**Films with (11-20) faces: surface energy, electron affinity and ionisation energy**

This table collects calculated surface energy, electron affinity and ionisation energy for 6 films with (11-20) faces. The calculations were carried out in GPAW with PBEsol.

| crystal | crystal structure | film | surface energy (J/m²) | electron affinity (eV) | ionisation energy (eV) |
|---|---|---|---|---|---|
| GaAl3As4(11-20) | P-3m1 | 5.6 Å | 0.71 | 5.086 | 5.117 |
| Al2SbAs(11-20) | R3m | 10.5 Å | 0.65 | 4.580 | 5.010 |
| In2CS(11-20) | R3m | 7.6 Å | 0.87 | 4.391 | 4.984 |
| AgHF2(11-20) | R-3m | 7.4 Å | 0.18 | 4.180 | 6.012 |
| Al2CS(11-20) | R3m | 6.8 Å | 1.17 | 4.104 | 4.233 |
| SrMg2CO(11-20) | P3m1 | 3.7 Å | 0.90 | 2.970 | 3.001 |

The electron affinity ranges from 2.970 eV for SrMg2CO(11-20) up to 5.086 eV for GaAl3As4(11-20). Broadly speaking, the electron affinity and the ionisation energy rise together, though there are some exceptions. Al2SbAs(11-20) and AgHF2(11-20) are a case where the tendency fails, since Al2SbAs(11-20) has the larger electron affinity (4.580 eV compared with 4.180 eV) but an ionisation energy that is lower (5.010 eV compared with 6.012 eV).